**Computed Grüneisen parameter and heat capacity at 300 K for a set of crystals that contain nitrogen**

This memo collects calculated Grüneisen parameter and heat capacity at 300 K for 12 crystals that contain nitrogen. The calculations were run with PBEsol in VASP.

| crystal | Grüneisen parameter at 300 K | isobaric heat capacity at 300 K (J/(K·mol of atoms)) |
|---|---|---|
| GaIn2N3 (P-3m1) | 2.7 | 21.8 |
| TaN (NiAs type) | 1.7 | 19.0 |
| TaN (WC type) | 1.5 | 18.7 |
| ScAlN2 (C2/m) | 1.3 | 17.6 |
| B2PN (Cm) | 0.9 | 13.0 |
| B4PN3 (Cm) | 0.9 | 11.2 |
| Ga4As3N (P-43m) | 0.8 | 22.7 |
| GaAlN2 (Cm) | 0.8 | 16.6 |
| In3As2N (I-4m2) | 0.7 | 23.0 |
| In3P2N (I-4m2) | 0.7 | 22.0 |
| In4P3N (P-43m) | 0.6 | 22.2 |
| Si2N2O (Cmc2_1) | 0.3 | 13.9 |

The largest Grüneisen parameter in the table belongs to GaIn2N3 (2.7), and the smallest belongs to Si2N2O (0.3). There is no clear connection between the heat capacity at 300 K and the Grüneisen parameter of these crystals. The heat capacity at 300 K of GaIn2N3 (21.8 J/(K·mol of atoms)) is close to that of In4P3N (22.2 J/(K·mol of atoms)), but the Grüneisen parameter is clearly different, at 2.7 against 0.6.